For 10 crystals that contain germanium I calculated the band gap, formation energy, volume per atom and density with HSE06, using the unnamed code. The results are in the table below.

| crystal | structure | band gap (eV) | formation energy (eV/atom) | volume per atom (Å³) | density (g/cm³) |
|---|---|---|---|---|---|
| SiGeO4 | F-43m | 6.31 | -2.25 | 18.679 | 2.44 |
| Si3Ge3N8 | Cc | 4.92 | -0.63 | 11.376 | 4.32 |
| CoPtSiGe | Pmc2_1 | 0.00 | -0.47 | 13.634 | 10.80 |
| Si3GeSn2N8 | Cc | 3.50 | -0.46 | 12.603 | 4.77 |
| BaGe5 | P6/mmm | 0.00 | -0.12 | 22.692 | 6.10 |
| CoGe2 | fluorite | 0.00 | 0.05 | 14.438 | 7.83 |
| Mg2Ge3 | C2/m | 0.00 | 0.08 | 19.386 | 4.57 |
| Al2Ge3 | Fmmm | 0.00 | 0.28 | 17.741 | 5.09 |
| Zn2Ge3 | C2/m | 0.00 | 0.28 | 17.909 | 6.47 |
| Cd2Ge3 | C2/m | 0.00 | 0.32 | 21.000 | 7.00 |

Density ranges from 2.44 g/cm³ for SiGeO4 up to 10.80 g/cm³ for CoPtSiGe. I see a general tendency for a higher density to go with a smaller band gap. One case against the trend: for Si3GeSn2N8 the density is 4.77 g/cm³ and the band gap is 3.50 eV, for Mg2Ge3 the density is 4.57 g/cm³ and the band gap is 0.00 eV. The higher density here comes with the larger band gap.